Tabulated maximum atomic spin moments of crystals that contain bromine

Listed below are 15 crystals that contain bromine together with their maximum atomic spin moments. These values were obtained from LDA calculations in FLEUR MaX-R8.1. The geometries were taken from an earlier relaxation with rev-vdW-DF2. The values of mean atomic mass were taken from the formulas and are not outputs of the calculations.

| crystal | structure | mean atomic mass (u) | max. spin moment of an atom (μB) |
|---|---|---|---|
| MnBr2 | C2/m | 71.58 | 4.332 |
| NbMnBr6 | P-31m | 78.41 | 4.043 |
| FeBr3 | R-3 | 73.89 | 3.643 |
| FeBr2 | CdI2 type | 71.88 | 3.441 |
| CrBr2 | P-1 | 70.60 | 3.428 |
| Cr2BiIBr2 | Pmm2 | 99.95 | 3.172 |
| Cr2PIBr2 | Pmm2 | 70.28 | 3.027 |
| CrBr3 | R-3 | 72.93 | 2.811 |
| CrSBr | Pmmn | 54.65 | 2.757 |
| CoBr2 | CdI2 type | 72.91 | 2.390 |
| CoNiBr4 | C2/m | 72.87 | 2.371 |
| VBr3 | R-3 | 72.66 | 1.801 |
| NiBr2 | CdI2 type | 72.83 | 1.337 |
| NiBr3 | R-3 | 74.60 | 0.620 |
| CuBr2 | CdI2 type | 74.45 | 0.000 |

The maximum atomic spin moment ranges from 0.000 μB for CuBr2 to 4.332 μB for MnBr2. The values of mean atomic mass do not follow those of maximum atomic spin moment in any recognizable pattern here. A close match in maximum atomic spin moment does not imply a close match in mean atomic mass. The maximum atomic spin moment of CrBr3 is 2.811 μB and that of CrSBr is 2.757 μB, while the corresponding mean atomic masses are 72.93 u and 54.65 u.